Crystals with the wurtzite structure, with calculated Fermi velocities

For 10 crystals with the wurtzite structure, the Fermi velocities given here were computed at the PBE level using FLEUR. Structural relaxation was carried out beforehand with PBEsol, and the resulting structures were used without further change. The mean atomic mass column follows from the formula of each crystal and is included for reference.

```
crystal  mean Fermi velocity (×10⁵ m/s)  mean atomic mass (u)
VSe                                2.79                    65
CuSe                               4.94                    71
NbN                                3.27                    53
BiSb                               3.48                   165
TaN                                3.24                    97
InSi                               8.15                    71
MoN                                3.41                    55
LuSe                               2.52                   127
LuS                                1.99                   104
PtSi                               9.68                   112
```

Within this table, knowing the Fermi velocity of a crystal gives little indication of its mean atomic mass. The Fermi velocity is highest for PtSi and lowest for LuS, with values of 9.68 ×10⁵ m/s and 1.99 ×10⁵ m/s respectively.